# Crystals that contain tantalum: shear modulus and density

Calculations with MACE-MPA-0 in MACE supply the shear modulus and density of the 19 crystals that contain tantalum shown below. Unlike the other columns, the mean atomic mass requires no calculation, being fixed by the formula.

| crystal | mean atomic mass (u) | shear modulus (GPa) | density (g/cm³) |
|---|---|---|---|
| Ta3Nb3C4N2 (Pm) | 75 | 76.89 | 10.3 |
| Ta2NbSi6 (C222) | 69 | 154.33 | 7.9 |
| TaNbAl2O8 (Cm) | 38 | 73.49 | 5.1 |
| ZrTa2CN2 (Pm) | 82 | 93.93 | 11.1 |
| TaNbAs4 (P2/c) | 96 | 81.22 | 8.7 |
| HfTa2Si6 (C222) | 79 | 131.20 | 8.7 |
| Ta3Ru5W2 (P4/mmm) | 142 | 77.91 | 15.1 |
| TiTa3O8 (P4/mmm) | 60 | 57.53 | 9.6 |
| TiTaNbIr9 (P4mm) | 171 | 198.80 | 18.9 |
| Ta3Si2Ge4 (C2) | 99 | 129.47 | 10.6 |
| Li2TaNbO6 (Cm) | 38 | 29.91 | 5.0 |
| TaNbO4 (Pmmm) | 56 | 74.58 | 7.7 |
| Ta2S5 (C2/m) | 75 | 14.16 | 4.1 |
| TaNbCN (P-6) | 75 | 77.46 | 10.5 |
| TaAl2Co (I-4m2) | 73 | 45.93 | 8.4 |
| TaNbV2O8 (C2/m) | 42 | 71.01 | 6.0 |
| TaAlFe2 (Heusler) | 80 | 123.30 | 10.3 |
| Ta2V2WC5 (R-3m) | 71 | 169.25 | 11.5 |
| TaNb4N5 (I4/mmm) | 62 | 79.27 | 9.4 |

The values of shear modulus lie between 14.16 GPa, found for Ta2S5, and 198.80 GPa, found for TiTaNbIr9. As a rule, the shear modulus and the density rise together in this table, although individual crystals may depart from this. An exception is found in Ta2NbSi6 and TaNbCN. The shear modulus of Ta2NbSi6 is higher (154.33 GPa against 77.46 GPa), but its density, at 7.9 g/cm³, is lower than that of TaNbCN, at 10.5 g/cm³.